This table covers 10 crystals that contain sulfur. For each, the band gap and longitudinal speed of sound were computed with PBEsol. VASP was used.

```
crystal    structure  band gap (eV)  longitudinal speed of sound (km/s)
GeSnS4           I-4          2.000                                2.95
Pb3SeS2       I4/mmm          0.149                                3.56
ZnCd2S3         Imm2          1.226                                4.52
Zn3TeS2         P3m1          0.236                                4.65
La2SeS        P4/mmm          0.000                                4.67
Zn2InCuS4      I-42m          0.797                                5.10
NiS        NiAs type          0.000                                5.69
Zn4SO3         P-43m          0.357                                5.72
RhS2            Pa-3          0.000                                6.10
Al2CS           P3m1          1.557                                8.12
```

Between band gap and longitudinal speed of sound, no clear connection appears in this table. The band gaps obtained with PBEsol are usually smaller than measured band gaps.